Below are the density, basal-plane product of resistivity and mean free path and volume per atom of 8 crystals of two elements. All values come from calculations with r2SCAN in the unnamed plane-wave code.

```
crystal  structure  density (g/cm³)  basal-plane product of resistivity and mean free path (×10⁻¹⁶ Ω m²)  volume per atom (Å³)
NbPd2       I4/mmm             10.6                                                               14.195                  15.9
In3Pd2       P-3m1              9.3                                                               13.293                  20.0
AgPt3       I4/mmm             18.4                                                                7.112                  15.6
Ni4Mo         I4/m              9.7                                                               12.341                  11.3
Pd3Sn       I4/mmm             11.4                                                               13.453                  16.0
In5Ag       P4/mmm              7.8                                                                7.624                  24.3
CuIr2       I4/mcm             18.2                                                               13.320                  13.6
Ti3Cu2      I4/mmm              6.1                                                                7.826                  14.7
```

- At 14.195 ×10⁻¹⁶ Ω m², the basal-plane product of resistivity and mean free path of NbPd2 is the largest in the set. That of AgPt3, 7.112 ×10⁻¹⁶ Ω m², is the smallest.
- Between the density and the basal-plane product of resistivity and mean free path, no clear relation can be seen in these results.
- Nearly equal in density, at 18.4 g/cm³ and 18.2 g/cm³, AgPt3 and CuIr2 still differ clearly in basal-plane product of resistivity and mean free path, at 7.112 ×10⁻¹⁶ Ω m² and 13.320 ×10⁻¹⁶ Ω m².